This table gives 7 crystals that contain nitrogen with their density of states near the Fermi level, density and mean nearest-neighbour distance, calculated in VASP with r2SCAN. The mean atomic mass column comes from the formula, not from the calculations.

| crystal | DOS within 0.2 eV of the Fermi level (states/eV per atom) | mean atomic mass (u) | density (g/cm³) | mean nearest-neighbour distance (Å) |
|---|---|---|---|---|
| Nb2VN3 (R32) | 0.1 | 46.46 | 7.60 | 2.167 |
| Ga3AsN2 (P3m1) | 0.1 | 52.02 | 5.85 | 2.030 |
| Nb2CN (P3m1) | 0.7 | 52.96 | 6.34 | 2.044 |
| Nb2CN (C2/m) | 0.3 | 52.96 | 7.95 | 2.183 |
| TiVWN3 (Imm2) | 0.6 | 54.11 | 9.45 | 2.064 |
| TaNb3N4 (Imm2) | 0.1 | 64.46 | 9.86 | 2.222 |
| HfNbN2 (P-6m2) | 0.3 | 74.85 | 11.24 | 2.225 |

Crystals with a larger mean nearest-neighbour distance mostly have a higher density, with some exceptions. Compare Nb2VN3 and TiVWN3. Nb2VN3 has a larger mean nearest-neighbour distance (2.167 Å vs 2.064 Å), but its density is lower: 7.60 g/cm³ vs 9.45 g/cm³.